### Elastic constant C33 and shear modulus of crystals that contain tantalum

Here we look at 9 crystals that contain tantalum. The table shows their elastic constant C33 and shear modulus. We calculated these values with MACE-MPA-0, using MACE.

| crystal | structure | C33 (GPa) | shear modulus (GPa) |
|---|---|---|---|
| TaNiSi4 | R-3m | 333.4 | 60 |
| Ta4NbMoC2N4 | P3m1 | 606.6 | 115 |
| Ta2Nb2C3 | R3m | 451.6 | 78 |
| TaB2 | I4_1/amd | 679.7 | 255 |
| TaAs | I4_1md | 276.5 | 130 |
| TaCu5 | R-3c | 222.6 | 42 |
| YTaSi2O8 | I-4m2 | 438.3 | 86 |
| Na2Li2TaNb3O12 | R3 | 187.5 | 48 |
| TaNbW3 | I4mm | 520.4 | 109 |

There is a tendency in the table. Crystals with a higher elastic constant C33 generally show a higher shear modulus. It holds for most crystals, but not necessarily for all. Take Ta2Nb2C3 and TaAs as a counterexample. Their elastic constant C33 values are 451.6 GPa and 276.5 GPa. Their shear modulus values are 78 GPa and 130 GPa. So Ta2Nb2C3 has the higher elastic constant C33, but its shear modulus is lower.